The 19 crystals that contain zirconium in the following table were each treated with HSE06 in the unnamed code, and the table shows the calculated volume per atom and band gap.

```json
[
  {"crystal": "CaZrAl2O6", "structure": "R32", "volume per atom (Å³)": 9.785, "band gap (eV)": 5.3},
  {"crystal": "BaZrAl2O6", "structure": "R32", "volume per atom (Å³)": 10.770, "band gap (eV)": 4.6},
  {"crystal": "ZrO2", "structure": "fluorite", "volume per atom (Å³)": 10.860, "band gap (eV)": 5.0},
  {"crystal": "Li2ZrF6", "structure": "P-31m", "volume per atom (Å³)": 11.169, "band gap (eV)": 9.1},
  {"crystal": "Zr3SnO8", "structure": "I-42m", "volume per atom (Å³)": 11.282, "band gap (eV)": 5.6},
  {"crystal": "ZrSnO4", "structure": "I4_1/a", "volume per atom (Å³)": 11.359, "band gap (eV)": 5.1},
  {"crystal": "ZrSn3O8", "structure": "I-42m", "volume per atom (Å³)": 11.369, "band gap (eV)": 3.6},
  {"crystal": "ZrTiO4", "structure": "Pmma", "volume per atom (Å³)": 11.570, "band gap (eV)": 3.4},
  {"crystal": "ZrTiO4", "structure": "Pmmm", "volume per atom (Å³)": 11.571, "band gap (eV)": 3.5},
  {"crystal": "Zr4Ti3SnO16", "structure": "Pmm2", "volume per atom (Å³)": 11.775, "band gap (eV)": 3.5},
  {"crystal": "Zr2TiSnO8", "structure": "Pmma", "volume per atom (Å³)": 11.987, "band gap (eV)": 3.6},
  {"crystal": "Zr4C3N", "structure": "Pm-3m", "volume per atom (Å³)": 12.638, "band gap (eV)": 0.0},
  {"crystal": "ZrO2", "structure": "rutile", "volume per atom (Å³)": 12.750, "band gap (eV)": 5.2},
  {"crystal": "ZrNi2Si2", "structure": "I4/mmm", "volume per atom (Å³)": 13.498, "band gap (eV)": 0.0},
  {"crystal": "ZrTi2O", "structure": "Cmmm", "volume per atom (Å³)": 14.634, "band gap (eV)": 0.0},
  {"crystal": "BaZrO3", "structure": "cubic perovskite", "volume per atom (Å³)": 14.734, "band gap (eV)": 4.7},
  {"crystal": "ZrTi2N", "structure": "Cmmm", "volume per atom (Å³)": 14.979, "band gap (eV)": 0.0},
  {"crystal": "ZrTi2C", "structure": "Cmmm", "volume per atom (Å³)": 15.775, "band gap (eV)": 0.0},
  {"crystal": "Zr2N", "structure": "Pnnm", "volume per atom (Å³)": 15.930, "band gap (eV)": 0.0}
]
```

The band gap hardly distinguishes CaZrAl2O6 from ZrO2 (rutile), with 5.3 eV against 5.2 eV. The volume per atom, by contrast, is 9.785 Å³ for CaZrAl2O6 and 12.750 Å³ for ZrO2 (rutile). Crystals with a larger band gap tend to have a smaller volume per atom, although the trend is not perfect.

The trend does not hold everywhere. Compare BaZrO3 and ZrTiO4 (Pmma), with a band gap of 4.7 eV and 3.4 eV respectively. Although BaZrO3 has the larger band gap, its volume per atom of 14.734 Å³ is larger than the 11.570 Å³ found for ZrTiO4 (Pmma). For the 3 crystals that contain nitrogen, the mean band gap comes to 0.0 eV. For all other crystals it is 3.9 eV.

Calculations of this kind do not tell us whether all of these crystals can actually be made, and some of them exist only on paper.